How crystals that contain oxygen compare: bulk modulus, formation energy and maximum zone-centre phonon frequency without LO shift

Here are 7 crystals that contain oxygen with their bulk modulus, formation energy and maximum zone-centre phonon frequency without LO shift. None of these numbers were measured. They come from MACE-MPA-0 calculations run in MACE.

| crystal | structure | bulk modulus (GPa) | formation energy (eV/atom) | max. phonon at Γ, no LO shift (cm⁻¹) |
|---|---|---|---|---|
| Ca2ZrHfO6 | P4/mmm | 166 | -3.313 | 828.0 |
| HfAl2SnO6 | R3 | 159 | -2.742 | 695.7 |
| GdTiSO2 | P4/mmm | 132 | -2.519 | 448.9 |
| InCu7O4 | C2/m | 66 | -0.510 | 627.0 |
| AlCuSi2O6 | C2/c | 58 | -2.608 | 1122.8 |
| CaTeO4 | P6_222 | 53 | -1.829 | 795.1 |
| RbIO4 | F-43m | 12 | -0.830 | 807.3 |

At the top for bulk modulus stands Ca2ZrHfO6, with 166 GPa. At the bottom stands RbIO4, with 12 GPa. Sort the crystals by bulk modulus, and the formation energy mostly falls as you go. InCu7O4 and CaTeO4 go against the trend. The bulk modulus is 66 GPa for InCu7O4 and 53 GPa for CaTeO4. But the formation energy is -0.510 eV/atom for InCu7O4 and -1.829 eV/atom for CaTeO4, so it is higher for InCu7O4.

Not every crystal here may be possible to make. Calculations of this kind cannot settle that, and some of these crystals exist only on paper.